# Results for films with (110) faces: electron affinity and surface energy

For 16 films with (110) faces, the electron affinity and surface energy were calculated with r2SCAN using the unnamed plane-wave code, and the results are given below.

| crystal | crystal structure | film | electron affinity (eV) | surface energy (J/m²) |
|---|---|---|---|---|
| Li2ClF(110) | P4/mmm | 11.8 Å | 0.666 | −0.1 |
| LiF(110) | rock salt | 4.3 Å | 0.711 | 1.0 |
| LaNbO4(110) | C2/c | 9.8 Å | 1.032 | 1.1 |
| LaH3(110) | Fm-3m | 5.8 Å | 1.370 | 0.9 |
| ScN(110) | zinc blende | 8.6 Å | 1.915 | 1.7 |
| BaSe(110) | rock salt | 13.9 Å | 1.962 | 0.7 |
| Cs2PtH3F3(110) | Fmm2 | 9.3 Å | 2.766 | 0.2 |
| ZnBeTe2(110) | I-42d | 4.1 Å | 2.779 | 0.3 |
| Sr2HfSiO6(110) | Fm-3m | 5.5 Å | 2.836 | 2.4 |
| Mg2C(110) | antifluorite | 15.3 Å | 3.152 | 1.5 |
| TlPbI3(110) | Cmcm | 17.5 Å | 3.495 | 0.2 |
| SiO2(110) | rutile | 9.0 Å | 3.622 | 1.5 |
| InSb(110) | zinc blende | 14.1 Å | 3.945 | 0.4 |
| CdSe(110) | zinc blende | 11.0 Å | 4.294 | 0.4 |
| AgCl(110) | rock salt | 9.6 Å | 4.326 | 0.4 |
| V2Cd2O7(110) | C2/m | 11.1 Å | 4.424 | 0.5 |

The electron affinity ranges from 0.666 eV for Li2ClF(110) to 4.424 eV for V2Cd2O7(110). No clear relation between the surface energy and the electron affinity is seen in this table. Averaged over the 3 crystals that contain fluorine, the electron affinity is 1.381 eV. For the other crystals the average is 3.012 eV.